Calculated values of formation energy, mean nearest-neighbour distance and density are given below for 15 crystals that contain aluminium. All calculations used PBEsol and were run in Quantum ESPRESSO. The calculations do not indicate which of these crystals can be made. Some have so far been described only on paper.

```
crystal             formation energy (eV/atom)  mean nearest-neighbour distance (Å)  density (g/cm³)
YAlO3 (Pnma)                           -3.4439                               1.9716              5.4
BaHfAl2O6 (Imm2)                       -3.0473                               1.9892              7.1
Al2SeO2 (I4/mmm)                       -1.8924                               2.1265              4.5
Sc5Al3N8 (R-3m)                        -1.7650                               2.1427              4.3
Sc3AlInN5 (R3m)                        -1.4350                               2.1959              5.3
Al6GaBN8 (F-43m)                       -1.2268                               1.8065              3.7
ScAl2InN4 (P2/m)                       -1.0813                               2.1075              5.6
AlB2AsN2 (Cm)                          -0.6562                               1.6242              2.7
Al2GaInSe6 (Pm)                        -0.6244                               2.3976              4.6
Ti6AlBSb (P-6)                         -0.4864                               2.5264              5.2
ZrTiTaAl5 (P4/mmm)                     -0.3731                               2.8097              5.7
TiAlCuAg (P4mm)                        -0.1701                               2.6312              7.0
CrAlMo (I4mm)                          -0.0964                               2.5428              7.0
AlIn4N5 (I4/mmm)                       -0.0649                               2.1821              7.8
Mg3Al5 (Amm2)                           0.0215                               2.8845              2.4
```

On the whole, crystals with a larger mean nearest-neighbour distance also have a higher formation energy. This does not hold for every pair. Al2SeO2 has the larger mean nearest-neighbour distance (2.1265 Å against 1.6242 Å for AlB2AsN2), yet its formation energy is lower: -1.8924 eV/atom against -0.6562 eV/atom. Ti6AlBSb and AlIn4N5 should be flagged as well. In spite of the larger mean nearest-neighbour distance of Ti6AlBSb (2.5264 Å, compared with 2.1821 Å for AlIn4N5), the formation energy of Ti6AlBSb is lower, at -0.4864 eV/atom against -0.0649 eV/atom. For formation energy, the extremes are Mg3Al5 at 0.0215 eV/atom and YAlO3 at -3.4439 eV/atom, the former being the highest and the latter the lowest in the table. A similar mean nearest-neighbour distance does not guarantee a similar formation energy. Sc5Al3N8 (2.1427 Å) and AlIn4N5 (2.1821 Å) have formation energies of -1.7650 eV/atom and -0.0649 eV/atom respectively.